Crystals of three elements: Young's modulus and Poisson's ratio

We look at 10 crystals of three elements. The table gives their Young's modulus and Poisson's ratio. The values were calculated in VASP 6.6.1 with MS2.

```
crystal                     Young's modulus (GPa)  Poisson's ratio
Ca3GeAs (Pm-3m)                             53.42            0.238
CsGeCl3 (cubic perovskite)                  31.48            0.284
ZrPdSn (half-Heusler)                      163.79            0.294
ScIn3N4 (Pm-3m)                            272.20            0.254
ScInN2 (P4/mmm)                            307.71            0.237
CsCdCl3 (cubic perovskite)                  41.95            0.296
CsPbCl3 (cubic perovskite)                  27.26            0.317
Sc3InN4 (Pm-3m)                            356.16            0.214
ZrPtSn (half-Heusler)                      186.58            0.294
CsSnCl3 (cubic perovskite)                  27.23            0.311
```

Of all the crystals, Sc3InN4 has the highest Young's modulus. It is 356.16 GPa. At the other end stands CsSnCl3, with 27.23 GPa. Sort the crystals by Poisson's ratio. The Young's modulus then mostly falls. So a higher Poisson's ratio tends to mean a lower Young's modulus. The trend has exceptions. One is ZrPtSn. Its Poisson's ratio is 0.294, above the 0.238 of Ca3GeAs. But its Young's modulus, 186.58 GPa, is higher than the 53.42 GPa of Ca3GeAs. CsCdCl3 and ZrPtSn are almost alike in Poisson's ratio, with 0.296 and 0.294. In Young's modulus they are clearly apart, with 41.95 GPa and 186.58 GPa.